The table lists the defect formation energy, maximum shift of a host atom and outward shift of the neighbours of 7 point defects in crystals that contain gallium. All values were calculated with PET-OMat-S in UPET 0.3.1.

| crystal | crystal structure | defect | defect formation energy (eV) | max. shift of a host atom (Å) | mean outward shift of neighbours (Å) |
|---|---|---|---|---|---|
| AlGaO3 | R3m | Ga vacancy (6-fold site), cell of 39 atoms | 8.228 | 0.615 | 0.21 |
| Al3GaIn2P6 | Cm | Al vacancy (site 2 of 2), cell of 35 atoms | 4.823 | 0.440 | -0.12 |
| GaIn5Se6 | – | Ga-on-Se antisite (site 5 of 6), sheet, cell of 36 atoms | 2.793 | 0.216 | 0.13 |
| Ga4InSbP4 | R3m | In-on-P antisite (site 2 of 4), cell of 30 atoms | 2.457 | 0.202 | 0.19 |
| AlGaIn2P4 | R3m | P-on-Ga antisite, cell of 32 atoms | 2.167 | 0.195 | -0.03 |
| Al2Ga4InN7 | R3m | N vacancy (site 3 of 7), cell of 41 atoms | 2.360 | 0.162 | -0.05 |
| Ga6SbAs2P3 | P3m1 | Ga-on-P antisite (site 2 of 3), cell of 36 atoms | 1.790 | 0.062 | 0.04 |

The defect formation energy ranges from 1.790 eV for the Ga-on-P antisite in Ga6SbAs2P3 to 8.228 eV for the Ga vacancy in AlGaO3. The defect formation energy tends to be higher in crystals whose maximum shift of a host atom is larger. Compare the P-on-Ga antisite in AlGaIn2P4 and the N vacancy in Al2Ga4InN7. The maximum shift of a host atom is 0.195 Å for the P-on-Ga antisite in AlGaIn2P4 and 0.162 Å for the N vacancy in Al2Ga4InN7. The defect formation energy of the P-on-Ga antisite in AlGaIn2P4, 2.167 eV, is nevertheless lower than that of the N vacancy in Al2Ga4InN7, 2.360 eV. Averaged over the 4 crystals that contain aluminium, the defect formation energy is 4.394 eV. The other crystals average 2.347 eV. Defect energies are given for neutral defects, with atoms exchanged with the pure elements.